I calculated volume per atom and density for 8 crystals with the bcc structure with PBE+SOC, using the unnamed plane-wave code. The results are collected in the table below.

| crystal | volume per atom (Å³) | density (g/cm³) |
|---|---|---|
| Cs | 122.5 | 1.80 |
| Be | 7.8 | 1.91 |
| Ga | 19.2 | 6.02 |
| V | 13.5 | 6.28 |
| Zn | 15.4 | 7.07 |
| Cu | 12.0 | 8.79 |
| Bi | 32.5 | 10.67 |
| Rh | 14.5 | 11.79 |

The largest value of volume per atom in this set, 122.5 Å³, is that of Cs. The smallest, 7.8 Å³, is that of Be. In this table, knowing the density of a crystal tells me little about its volume per atom. Density is the mean atomic mass divided by the volume per atom. With the mass in u and the volume in Å³, I multiply the quotient by 1.6605 to obtain g/cm³.